### Comparison of crystals of space group Fmm2 by lattice parameter b, lattice parameter c and density of states near the Fermi level

Runs with r2SCAN+SOC in the unnamed code give the lattice parameter b, lattice parameter c and density of states near the Fermi level of 10 crystals of space group Fmm2 shown below.

| crystal | b (Å) | c (Å) | DOS within 0.2 eV of the Fermi level (states/eV per atom) |
|---|---|---|---|
| ZnCu2PbSe2S2 | 7.976 | 11.177 | 0.265 |
| Zr3WSi2 | 8.864 | 9.224 | 0.570 |
| Co2Sn3Pb | 9.066 | 8.972 | 0.504 |
| ZrTa3Si2 | 8.929 | 8.790 | 0.555 |
| HfTa3Si2 | 8.890 | 8.771 | 0.529 |
| Ta3NbSi2 | 8.735 | 8.728 | 0.461 |
| TiTa3Si2 | 8.729 | 8.679 | 0.573 |
| Ti3MoSi2 | 8.432 | 8.642 | 0.729 |
| V3WSi2 | 8.179 | 8.154 | 0.930 |
| V3MoSi2 | 8.168 | 8.136 | 0.973 |

The density of states near the Fermi level is highest for V3MoSi2, at 0.973 states/eV per atom, and lowest for ZnCu2PbSe2S2, at 0.265 states/eV per atom. Sorting by lattice parameter c roughly reverses the order by density of states near the Fermi level: the larger the lattice parameter c, the lower the density of states near the Fermi level, on the whole. Not every pair follows the rule. The lattice parameter c of Zr3WSi2 is larger than that of Ta3NbSi2, 9.224 Å against 8.728 Å, yet its density of states near the Fermi level, 0.570 states/eV per atom, is higher than that of Ta3NbSi2, 0.461 states/eV per atom.